For 8 crystals of space group R-3m that contain gold, band gaps were computed at the PBEsol level using SIESTA and are summarized in the table. The calculations used structures relaxed at the r2SCAN level. The mean atomic mass column is obtained from composition alone, not from the calculations.

| crystal | mean atomic mass (u) | band gap (eV) |
|---|---|---|
| GaAuS2 | 83 | 0.6 |
| TaAuN2 | 101 | 0.2 |
| AlAuS2 | 72 | 1.5 |
| Ni3Au3Sn2 | 126 | 0.0 |
| ScAuS2 | 77 | 1.0 |
| HfAu3 | 192 | 0.0 |
| AuPd | 152 | 0.0 |
| InAuS2 | 94 | 0.8 |

Along the series AlAuS2 1.5 eV, GaAuS2 0.6 eV, InAuS2 0.8 eV, the band gap does not change monotonically down the group. A higher mean atomic mass is mostly accompanied by a smaller band gap. Compared with GaAuS2, InAuS2 has a higher mean atomic mass (94 u against 83 u), while its band gap is larger (0.8 eV against 0.6 eV). The 4 crystals that contain sulfur have a mean band gap of 1.0 eV, against 0.1 eV for the remainder.